Calculated volume per atom, formation energy and density of crystals of space group P6/mmm

The table below lists the volume per atom, formation energy and density of 11 crystals of space group P6/mmm, as calculated with LAK in VASP.

| crystal | volume per atom (Å³) | formation energy (eV/atom) | density (g/cm³) |
|---|---|---|---|
| CaSi2 | 20.18 | -0.1937 | 2.64 |
| MgB2 | 9.47 | -0.1446 | 2.69 |
| ScB2 | 10.20 | -0.8502 | 3.61 |
| TiB2 | 8.66 | -1.0749 | 4.44 |
| YB2 | 12.32 | -0.5741 | 4.97 |
| ScNbB4 | 9.75 | -0.8846 | 5.14 |
| TiNbB4 | 9.10 | -0.8951 | 5.60 |
| ZrNbB4 | 9.97 | -0.8610 | 6.31 |
| CoSn | 17.36 | 0.2783 | 8.50 |
| HfNbB4 | 9.76 | -0.8640 | 8.92 |
| IrSn | 20.39 | -0.1525 | 12.66 |

The volume per atom is largest for IrSn, at 20.39 Å³, and smallest for TiB2, at 8.66 Å³. As a rule, though with some exceptions, the crystals with a larger volume per atom are also those with a higher formation energy. One departure concerns ScB2 and MgB2. With a volume per atom of 10.20 Å³, ScB2 exceeds MgB2 (9.47 Å³), while its formation energy, at -0.8502 eV/atom, is lower than that of MgB2, at -0.1446 eV/atom. Another such case is that of IrSn and CoSn. The volume per atom of IrSn, 20.39 Å³, is larger than that of CoSn, 17.36 Å³, whereas the formation energy of IrSn (-0.1525 eV/atom) is lower than that of CoSn (0.2783 eV/atom). Separating out the 8 crystals that contain boron gives a mean volume per atom of 9.90 Å³ for this group and 19.31 Å³ for the others.